The values below were calculated, not measured. They cover longitudinal speed of sound, band gap and elastic constant C11 for 13 crystals of three elements and were obtained with PBE in the unnamed code.

```json
[
  {"crystal": "CsNiCl3 (P6_3/mmc)", "longitudinal speed of sound (km/s)": 2.6, "band gap (eV)": 1.27, "C11 (GPa)": 23.84},
  {"crystal": "GaIn4Sb5 (I-4m2)", "longitudinal speed of sound (km/s)": 3.5, "band gap (eV)": 0.00, "C11 (GPa)": 68.33},
  {"crystal": "MgZnSe2 (P4/mmm)", "longitudinal speed of sound (km/s)": 4.7, "band gap (eV)": 0.00, "C11 (GPa)": 113.08},
  {"crystal": "CaSiGe (R3m)", "longitudinal speed of sound (km/s)": 5.8, "band gap (eV)": 0.00, "C11 (GPa)": 115.44},
  {"crystal": "ZnNiSn2 (P-3m1)", "longitudinal speed of sound (km/s)": 3.9, "band gap (eV)": 0.00, "C11 (GPa)": 115.85},
  {"crystal": "YHF (half-Heusler)", "longitudinal speed of sound (km/s)": 5.5, "band gap (eV)": 0.00, "C11 (GPa)": 123.24},
  {"crystal": "CdCO3 (R-3c)", "longitudinal speed of sound (km/s)": 5.3, "band gap (eV)": 2.64, "C11 (GPa)": 163.78},
  {"crystal": "LiZnPt2 (P4/mmm)", "longitudinal speed of sound (km/s)": 3.9, "band gap (eV)": 0.00, "C11 (GPa)": 166.65},
  {"crystal": "TiCo2Hg (Heusler)", "longitudinal speed of sound (km/s)": 4.6, "band gap (eV)": 0.00, "C11 (GPa)": 208.15},
  {"crystal": "SrHfO3 (P4/mbm)", "longitudinal speed of sound (km/s)": 6.1, "band gap (eV)": 3.72, "C11 (GPa)": 244.69},
  {"crystal": "GaInO3 (R-3)", "longitudinal speed of sound (km/s)": 6.3, "band gap (eV)": 1.48, "C11 (GPa)": 295.76},
  {"crystal": "MoSiC2 (P3m1)", "longitudinal speed of sound (km/s)": 8.1, "band gap (eV)": 0.00, "C11 (GPa)": 359.63},
  {"crystal": "Ti2MnIr (P4/mmm)", "longitudinal speed of sound (km/s)": 5.8, "band gap (eV)": 0.00, "C11 (GPa)": 388.66}
]
```

In most pairs of crystals, the one with the higher longitudinal speed of sound also had the higher elastic constant C11. CaSiGe and TiCo2Hg did not fit the tendency. CaSiGe had the higher longitudinal speed of sound, 5.8 km/s against 4.6 km/s, and still the lower elastic constant C11, 115.44 GPa against 208.15 GPa. The tendency also failed for MgZnSe2 compared with LiZnPt2: the longitudinal speed of sound was 4.7 km/s for MgZnSe2 and 3.9 km/s for LiZnPt2, so MgZnSe2 had the higher longitudinal speed of sound, but the elastic constant C11 of MgZnSe2 (113.08 GPa) was lower than that of LiZnPt2 (166.65 GPa).